This table covers 8 point defects in crystals that contain carbon. For each of them it gives the change in volume per atom and distance to the site's neighbours. The values come from MACE-MPA-0 calculations run in MACE.

```
crystal	crystal structure	defect	change in volume (%)	mean distance to neighbours (Å)
GeSn2C	Pmn2_1	N-doped, cell of 32 atoms	0.085	2.29
Na2PdC2	P-3m1	Au-doped, cell of 30 atoms	0.168	2.02
MoSiC2	P-4m2	Nb-doped, cell of 32 atoms	0.320	2.11
Ta2VC3	I4/mmm	25% Nb	0.445	2.22
VWC2	Pmm2	6.25% B	0.465	2.18
Ti2GaC	P6_3/mmc	Pb-doped, cell of 32 atoms	1.931	3.00
Ti2CN	P4/mmm	P-doped, cell of 32 atoms	3.014	2.30
TaSiC2	P6_3mc	25% Sb	6.258	2.48
```

The distance to the site's neighbours ranges from 2.02 Å for Au-doped Na2PdC2 to 3.00 Å for Pb-doped Ti2GaC. The distance to the site's neighbours and the change in volume per atom tend to rise together. This holds for most, though not necessarily all, entries. An exception appears with N-doped GeSn2C and Nb-doped MoSiC2. With 2.29 Å, N-doped GeSn2C has the larger distance to the site's neighbours, while Nb-doped MoSiC2 has 2.11 Å. The change in volume per atom of N-doped GeSn2C, 0.085 %, is smaller than the 0.320 % of Nb-doped MoSiC2.